**Calculated bulk modulus and birefringence of crystals that contain oxygen**

The table below lists 8 crystals that contain oxygen with their bulk modulus and birefringence, all calculated with PBE in VASP 6.6.1.

```
crystal    structure  bulk modulus (GPa)  birefringence, extraordinary less ordinary index
BaSrSO           R3m                54.1                                              0.00
Ca2SiCO6         R32                68.6                                             -0.13
HfTiPb2O6       P4mm               100.4                                             -0.09
GeCO4          F-43m               146.6                                              0.00
AlAgO2          R-3m               154.0                                             -0.09
LaGaO3          R-3c               160.7                                             -0.07
TiO2        I4_1/amd               179.0                                             -0.11
TaNbB2O8       I-4m2               262.1                                             -0.01
```

Comparing the birefringence with the bulk modulus across the table shows no clear pattern.